The table lists 15 crystals that contain sulfur together with their band gaps, as calculated with HSE06@PBE in GPAW. For the geometry, we relied on structures relaxed earlier with r2SCAN. The mean atomic mass needs no calculation, since the formula fixes it.

```
crystal	mean atomic mass (u)	band gap (eV)
BeS (P4_2/mnm)	20.54	4.313
SiGeS3O (P1)	35.48	3.918
MgZnS2 (R3m)	38.45	3.569
RbBS3 (P2_1/c)	38.49	3.489
CsCSN (Pnma)	47.75	5.529
Mg3ZnSe3S (Cm)	50.91	3.181
Mg2TeS (P4/mmm)	52.07	1.736
Zn2GaAgS4 (Pmn2_1)	54.57	2.824
Mg2GaAgSe2S2 (Pmn2_1)	56.03	2.900
ZnIn2S4 (I-42m)	60.47	2.473
CdZnS2 (Cm)	60.48	2.555
HfGeSO2 (P4/mmm)	63.04	1.653
Zn6Te5S (P-4m2)	88.53	1.967
HfPbSO2 (P4/mmm)	89.95	2.041
PbSnS2 (Amm2)	97.51	1.070
```

As a rough rule here, the larger the band gap, the lower the mean atomic mass. CdZnS2 and Mg2TeS go against this. The band gap of CdZnS2 is larger (2.555 eV versus 1.736 eV), but its mean atomic mass, 60.48 u, is higher than the 52.07 u of Mg2TeS. CsCSN comes out on top for band gap with 5.529 eV, while PbSnS2 sits at the bottom with 1.070 eV. Keep in mind that these results say nothing about whether every crystal here can actually be made. Some exist only on paper.